This table covers 9 crystals that contain sulfur. It shows the shear modulus and volume per atom of each. The values were computed with PBE, using CP2K.

| crystal | shear modulus (GPa) | volume per atom (Å³) |
|---|---|---|
| MnZnSO (P3m1) | 27.35 | 16.784 |
| Ti2InS4I (P4/mmm) | 13.03 | 27.223 |
| BaTiS3 (R3m) | 23.21 | 23.002 |
| Cd2SeS (P3m1) | 15.61 | 28.148 |
| Zn2SeS (P3m1) | 28.99 | 22.013 |
| MgScS2I (I-4m2) | 11.78 | 27.637 |
| Cd3Se2S (I-4m2) | 15.72 | 28.741 |
| ZnCdHgS3 (P3m1) | 19.67 | 24.530 |
| Hg2SeS (P3m1) | 14.13 | 29.134 |

Crystals with a higher shear modulus mostly have a smaller volume per atom. This is a tendency, not a strict rule. Cd3Se2S and Ti2InS4I go against this tendency. Cd3Se2S has the higher shear modulus, 15.72 GPa against 13.03 GPa. Yet its volume per atom is larger, 28.741 Å³ against 27.223 Å³. Zn2SeS has the highest shear modulus in the table, at 28.99 GPa. MgScS2I has the lowest, at 11.78 GPa. Split the table by whether the crystals contain zinc. The 3 that do have a mean shear modulus of 25.34 GPa. The rest have 15.58 GPa. Only one element differs along Zn2SeS 28.99 GPa, Cd2SeS 15.61 GPa, Hg2SeS 14.13 GPa. It moves down the periodic table within its group. The shear modulus goes down each time. PBE tends to overestimate volumes slightly. The densities it gives are slightly too low as a result.